**Computed transverse speed of sound and bulk modulus for crystals of space group Cm that contain sulfur**

We calculated the transverse speed of sound and bulk modulus of 17 crystals of space group Cm that contain sulfur with PBEsol in the unnamed code. The table collects the results.

| crystal | transverse speed of sound (km/s) | bulk modulus (GPa) |
|---|---|---|
| K4Se5S | 1.774 | 17.8 |
| Sn4Se5S3 | 2.093 | 37.0 |
| Cd3HgTe2SeS | 1.502 | 47.0 |
| ZnHg3Te2SeS | 1.467 | 49.3 |
| Cd3HgTeSe2S | 1.533 | 50.3 |
| Mg2Zn4Te3S3 | 2.179 | 53.4 |
| Hg2SeS | 1.357 | 54.6 |
| Mg2ZnHgTeS3 | 2.008 | 55.2 |
| GaCd2AgSe3S | 1.781 | 57.8 |
| MgHgS2 | 1.822 | 58.1 |
| CdHgS2 | 1.635 | 60.8 |
| Zn2AlAgSe3S | 2.223 | 66.6 |
| Cu2HgGeTeSeS2 | 1.954 | 67.0 |
| GaCdCuS3 | 2.424 | 74.8 |
| Cu2HgSiSeS3 | 2.259 | 80.3 |
| Zn2AlAgS3O | 2.474 | 81.8 |
| MgZn4S2O3 | 2.787 | 104.9 |

In general, the bulk modulus is higher for crystals whose transverse speed of sound is higher. Sn4Se5S3 runs against this tendency: its transverse speed of sound is higher than that of CdHgS2 (2.093 km/s vs. 1.635 km/s), but its bulk modulus is lower (37.0 GPa vs. 60.8 GPa). A pair with similar transverse speed of sound but clearly different bulk modulus is K4Se5S (1.774 km/s, 17.8 GPa) and GaCd2AgSe3S (1.781 km/s, 57.8 GPa).

These results say nothing about whether each crystal can be made, and some of them have only been proposed on paper.